This table gives longitudinal speed of sound, effective electron mass and Poisson's ratio for 13 crystals of space group C2/m. Calculations done in VASP 6.6.1 at the PBE level.

```json
[
  {"crystal": "Na3Li2Cl5", "longitudinal speed of sound (km/s)": 4.70, "electron mass (mₑ)": 0.43, "Poisson's ratio": 0.26},
  {"crystal": "Sr4MgZnB4O12", "longitudinal speed of sound (km/s)": 6.04, "electron mass (mₑ)": 0.50, "Poisson's ratio": 0.29},
  {"crystal": "YSc2In2N5", "longitudinal speed of sound (km/s)": 6.98, "electron mass (mₑ)": 0.49, "Poisson's ratio": 0.25},
  {"crystal": "Cd2Sn3O8", "longitudinal speed of sound (km/s)": 4.86, "electron mass (mₑ)": 0.21, "Poisson's ratio": 0.35},
  {"crystal": "K4AgAuBi2", "longitudinal speed of sound (km/s)": 2.25, "electron mass (mₑ)": 0.19, "Poisson's ratio": 0.29},
  {"crystal": "Mg4ZnO5", "longitudinal speed of sound (km/s)": 8.41, "electron mass (mₑ)": 0.32, "Poisson's ratio": 0.22},
  {"crystal": "Mg4ZnSe5", "longitudinal speed of sound (km/s)": 5.06, "electron mass (mₑ)": 0.29, "Poisson's ratio": 0.24},
  {"crystal": "Al2Ga2SiO8", "longitudinal speed of sound (km/s)": 8.32, "electron mass (mₑ)": 0.37, "Poisson's ratio": 0.26},
  {"crystal": "K4AgAuSb2", "longitudinal speed of sound (km/s)": 2.61, "electron mass (mₑ)": 0.36, "Poisson's ratio": 0.29},
  {"crystal": "Na3Ag2Cl5", "longitudinal speed of sound (km/s)": 3.59, "electron mass (mₑ)": 0.37, "Poisson's ratio": 0.35},
  {"crystal": "Mg4ZnS5", "longitudinal speed of sound (km/s)": 6.83, "electron mass (mₑ)": 0.36, "Poisson's ratio": 0.24},
  {"crystal": "Sr2ScTaO6", "longitudinal speed of sound (km/s)": 6.42, "electron mass (mₑ)": 0.68, "Poisson's ratio": 0.28},
  {"crystal": "CaMg2AsN", "longitudinal speed of sound (km/s)": 5.44, "electron mass (mₑ)": 0.17, "Poisson's ratio": 0.28}
]
```

Mg4ZnO5 has the highest longitudinal speed of sound in the table, 8.41 km/s. K4AgAuBi2 has the lowest, 2.25 km/s. As longitudinal speed of sound goes up, Poisson's ratio mostly goes down. A few rows do not fit. One case that does not fit: Sr4MgZnB4O12 against Na3Li2Cl5. The longitudinal speed of sound of Sr4MgZnB4O12 is higher (6.04 km/s against 4.70 km/s). Its Poisson's ratio is higher (0.29 against 0.26). Series with one element swapped down its group: Mg4ZnO5 8.41 km/s, Mg4ZnS5 6.83 km/s, Mg4ZnSe5 5.06 km/s. Each step lowers longitudinal speed of sound. The calculations say nothing about whether each crystal can be made. Some of them exist only on paper.